Crystals of space group Fm-3m and their calculated elastic constant C11 and longitudinal speed of sound

Listed here are 7 crystals of space group Fm-3m together with their elastic constant C11 and longitudinal speed of sound, which were computed with SevenNet-0 using SevenNet.

| crystal | C11 (GPa) | longitudinal speed of sound (km/s) |
|---|---|---|
| Li3P | 40.44 | 6.33 |
| K2LiAlF6 | 67.38 | 5.31 |
| Ba2TiTaO6 | 251.08 | 5.99 |
| BaCaSn2O6 | 259.08 | 6.42 |
| HfVIr6 | 363.03 | 4.51 |
| CaV2O6 | 364.66 | 9.09 |
| HfFeIr6 | 376.76 | 4.59 |

Within this set, knowing the longitudinal speed of sound of a crystal says little about its elastic constant C11. Among the entries, HfFeIr6 has the highest elastic constant C11 at 376.76 GPa, while Li3P has the lowest, at 40.44 GPa.